The following table gives the mean nearest-neighbour distance and density for 13 crystals that contain magnesium. The values are results of rigid-ion Morse calculations run in LAMMPS. Mean atomic masses are also listed. They follow from the formula of each crystal rather than from the calculations.

```
crystal     structure  mean nearest-neighbour distance (Å)  mean atomic mass (u)  density (g/cm³)
Mg4Zn3O7         C2/m                               2.0955                  29.0             5.16
CaMg3O4         Pm-3m                               2.2173                  22.1             3.37
MgZn2O3        P6_3mc                               1.9681                  33.8             4.77
SrMgZrSnO6        I-4                               2.1272                  41.8             5.38
MgZn3O4        Pmn2_1                               1.9636                  35.6             5.03
Mg5Zn2O7         C2/m                               2.0969                  26.0             4.60
Mg2TiO4         I-42d                               1.8421                  22.9             2.98
MgZn4O5          Imm2                               1.9646                  36.6             5.17
MgSnO3             Cm                               2.0165                  38.2             5.64
MgCr2O4        spinel                               1.9870                  27.5             4.32
MgZnGeO4         C2/m                               1.8144                  32.3             4.79
MgNiO2         P4/mmm                               2.1071                  28.7             5.10
ScAlMgO4         Imma                               1.9633                  22.9             3.53
```

Among the entries, MgSnO3 has the highest density, at 5.64 g/cm³, and Mg2TiO4 has the lowest density, at 2.98 g/cm³. The density and the mean atomic mass show a broad tendency to go together. Crystals with a higher density mostly also have a higher mean atomic mass.

A counterexample is provided by MgNiO2 and MgZn2O3. The former has the higher density, 5.10 g/cm³ as opposed to 4.77 g/cm³, but the lower mean atomic mass, 28.7 u as opposed to 33.8 u. Since density is mean atomic mass over volume per atom, heavier atoms can be outweighed by a larger volume per atom. This is the case for MgZn2O3, whose volume per atom of 11.771 Å³ exceeds the 9.356 Å³ of MgNiO2, making MgZn2O3 the less dense of the two. The comparison between Mg4Zn3O7 and MgZn3O4 yields an additional exception, since Mg4Zn3O7 combines the higher density (5.16 g/cm³ versus 5.03 g/cm³) with a mean atomic mass that is lower than that of MgZn3O4 (29.0 u versus 35.6 u). These calculations do not establish that each of the crystals can be prepared, and some have so far been described only on paper.